Here I collect 6 crystals of space group P6/mmm that contain boron together with their formation energy and basal-plane product of resistivity and mean free path. All values come from my own PBEsol calculations in Quantum ESPRESSO 7.5.

```
crystal,formation energy (eV/atom),basal-plane product of resistivity and mean free path (×10⁻¹⁶ Ω m²)
MoB2,-0.3433,5.56
CrB2,-0.3718,6.77
TaB2,-0.7106,5.78
NbB2,-0.7910,6.14
VB2,-0.7985,7.55
TiB2,-1.1285,20.79
```

I find the highest formation energy for MoB2, at -0.3433 eV/atom, and the lowest for TiB2, at -1.1285 eV/atom. On the whole, crystals with a larger basal-plane product of resistivity and mean free path have a lower formation energy, though the rule is not strict. Not every pair fits. For CrB2 and TaB2 the basal-plane product of resistivity and mean free path is 6.77 ×10⁻¹⁶ Ω m² and 5.78 ×10⁻¹⁶ Ω m², the formation energy -0.3718 eV/atom and -0.7106 eV/atom, so CrB2 has the higher formation energy in spite of its larger basal-plane product of resistivity and mean free path. The formation energy grows steadily along VB2 -0.7985 eV/atom, NbB2 -0.7910 eV/atom, TaB2 -0.7106 eV/atom, as the changing element moves down its group.